### Overview of maximum gap near the Fermi level and maximum atomic spin moment in point defects in crystals that contain oxygen

Each of the 8 point defects in crystals that contain oxygen in the table was calculated with optB86b-vdW in VASP 6.6.1, and the columns give the resulting maximum gap near the Fermi level and maximum atomic spin moment. Before these calculations, all structures had been relaxed with HSE06.

```
crystal	crystal structure	defect	max. gap near the Fermi level (eV)	max. spin moment of an atom (μB)
TiO2	I4_1/amd	Bi-doped, cell of 30 atoms	1.33	0.157
HfO2	P4_2/nmc	Bi-doped, cell of 48 atoms	3.23	0.167
Sr2GeO4	Ama2	La-doped, cell of 28 atoms	2.27	0.187
Si2N2O	Cmc2_1	Au-doped, cell of 40 atoms	3.32	0.265
SiO2	P4_12_12	H-doped, cell of 48 atoms	3.07	0.275
Ti3PbO7	P2_1/m	Ag-doped, cell of 44 atoms	1.63	0.379
La2MgHfO6	P2_1/c	N-doped, cell of 40 atoms	3.28	0.489
Nb2O5	C2/c	Zr-doped, cell of 28 atoms	2.56	0.496
```

The maximum gap near the Fermi level ranges from 1.33 eV for Bi-doped TiO2 to 3.32 eV for Au-doped Si2N2O. Sorting by maximum gap near the Fermi level gives no clear order in maximum atomic spin moment. With 3.23 eV and 3.28 eV, the maximum gap near the Fermi level of Bi-doped HfO2 and N-doped La2MgHfO6 is almost equal. Their maximum atomic spin moment differs clearly, 0.167 μB for Bi-doped HfO2 and 0.489 μB for N-doped La2MgHfO6.